We calculated the bulk modulus and formation energy of 11 crystals that contain cadmium with SevenNet-0, running the calculations in SevenNet. The table gathers the results.

| crystal | structure | bulk modulus (GPa) | formation energy (eV/atom) |
|---|---|---|---|
| Al4CdCuO8 | F-43m | 179.6 | −2.3768 |
| Ti2ZnCdO6 | R3 | 152.7 | −2.3560 |
| Mg6CdO7 | I4/mmm | 149.1 | −2.4315 |
| AlInCdO4 | Imma | 143.7 | −1.9387 |
| Mg2Zn3CdO6 | C2 | 117.7 | −1.7771 |
| MnCdSe2 | I4_1/amd | 75.8 | −0.4257 |
| Cd4SiGeO8 | I-4 | 75.0 | −1.6205 |
| Sc3CdAg2Sn3 | Amm2 | 74.0 | −0.4633 |
| Mg2CdAu | Heusler | 64.0 | −0.3675 |
| ZnCd2TeSeS | Pmn2_1 | 44.5 | −0.5828 |
| K2CdH4 | I4/mmm | 21.1 | −0.1255 |

As a rough rule, crystals with a higher formation energy tend to have a lower bulk modulus. MnCdSe2 and ZnCd2TeSeS run against this tendency. MnCdSe2 has the higher formation energy of the two (−0.4257 eV/atom and −0.5828 eV/atom), while its bulk modulus is higher (75.8 GPa and 44.5 GPa). Start by finding the ends of the range. Al4CdCuO8 has the highest bulk modulus in the table, 179.6 GPa, and K2CdH4 has the lowest bulk modulus, 21.1 GPa. If we take only the crystals that contain oxygen, there are 6 of them, and their mean bulk modulus is 136.3 GPa. The remaining ones come to 55.9 GPa.